This table holds calculated maximum zone-centre phonon frequency without LO shift, minimum optical phonon frequency and bulk modulus for 11 crystals of space group R3m. The method was PET-OMat-S, and the program UPET 0.3.1.

```
crystal     max. phonon at Γ, no LO shift (cm⁻¹)  min. optical phonon at Γ (cm⁻¹)  bulk modulus (GPa)
Ga3In2Sb5                                 203.08                             26.1                39.8
ZnCd4Te3S2                                269.85                             21.9                41.4
In2CS                                     503.69                             67.0                62.2
Al5Sb2P3                                  425.28                             40.4                63.3
Al5CoNi                                   343.45                             59.8               107.4
HfMoSiC                                   626.12                            133.5               178.2
Ta2CoNiSi2                                346.02                            105.2               195.1
ZrWMoC2                                   600.34                            108.4               218.5
Nb3Co7W3                                  350.36                             73.0               224.6
ZrHf3CN3                                  593.51                             85.9               237.7
Zr2Ti2CN3                                 624.72                            115.0               244.9
```

The data show that a higher bulk modulus is usually found alongside a higher minimum optical phonon frequency. One departure from this concerns HfMoSiC and ZrHf3CN3. Although the minimum optical phonon frequency of HfMoSiC is higher, at 133.5 cm⁻¹ against 85.9 cm⁻¹, its bulk modulus is lower, at 178.2 GPa against 237.7 GPa. Another exception is found for Ta2CoNiSi2 and Nb3Co7W3. Although Ta2CoNiSi2 has the higher minimum optical phonon frequency (105.2 cm⁻¹, against 73.0 cm⁻¹ for Nb3Co7W3), its bulk modulus of 195.1 GPa is lower than that of Nb3Co7W3, which is 224.6 GPa. Among these crystals the bulk modulus is highest for Zr2Ti2CN3 (244.9 GPa) and lowest for Ga3In2Sb5 (39.8 GPa).